For 11 crystals of three elements, the maximum zone-centre phonon frequency without LO shift and elastic constant C11 were calculated with MACE-MPA-0 in MACE. The values are collected in the following table.

\begin{tabular}{lrrr}
\hline
crystal & structure & max. phonon at Γ, no LO shift (cm⁻¹) & C11 (GPa) \\
\hline
LiMgH2 & P4/mmm & 1502 & 63.30 \\
Ta5Nb3C8 & R-3m & 679 & 622.57 \\
GaBiN2 & R-3m & 435 & 127.62 \\
Al8AsP7 & R3 & 389 & 137.19 \\
Mg4Bi2O & I4/mmm & 384 & 76.79 \\
ZnCuO2 & P4/mmm & 379 & 261.29 \\
Ti2SiGe & P4/mmm & 340 & 199.14 \\
GaCo3Ge2 & P6/mmm & 307 & 269.19 \\
Al2CoAg & P4mm & 294 & 112.51 \\
Pd2Si3Ge & Pn-3m & 245 & 146.93 \\
CoAuSe2 & R3m & 231 & 72.81 \\
\hline
\end{tabular}

The maximum zone-centre phonon frequency without LO shift and the elastic constant C11 show no clear relation in this table. With 1502 cm⁻¹, the maximum zone-centre phonon frequency without LO shift of LiMgH2 is the highest in the table. That of CoAuSe2, 231 cm⁻¹, is the lowest.